Crystals that contain iron compared by transverse speed of sound, mean nearest-neighbour distance and longitudinal speed of sound

For 7 crystals that contain iron, transverse speed of sound, mean nearest-neighbour distance and longitudinal speed of sound were computed using EAM in LAMMPS 22 Jul 2025, and the results are collected below.

| crystal | structure | transverse speed of sound (km/s) | mean nearest-neighbour distance (Å) | longitudinal speed of sound (km/s) |
|---|---|---|---|---|
| FeNi2Pt | Pm | 2.07 | 2.5234 | 4.508 |
| FeCo2Pd3 | Cm | 2.13 | 2.5863 | 4.794 |
| FeCoPd2 | Cmmm | 2.38 | 2.6425 | 5.072 |
| FeCo4Pd | Cm | 2.38 | 2.4963 | 5.085 |
| Fe2Co2Ni3Pd | Pmm2 | 2.45 | 2.5168 | 4.981 |
| FeCoNiCu | Pmm2 | 2.53 | 2.5011 | 4.972 |
| AlFe2Co3 | P-3m1 | 2.99 | 2.4346 | 5.841 |

Between FeNi2Pt (2.07 km/s) and AlFe2Co3 (2.99 km/s) lies the whole spread of transverse speed of sound in this table. A higher transverse speed of sound tends to come with a higher longitudinal speed of sound in this set. Compare FeCoNiCu with FeCo4Pd. The transverse speed of sound of FeCoNiCu is 2.53 km/s, that of FeCo4Pd 2.38 km/s, and yet the longitudinal speed of sound of FeCoNiCu (4.972 km/s) is lower than that of FeCo4Pd (5.085 km/s).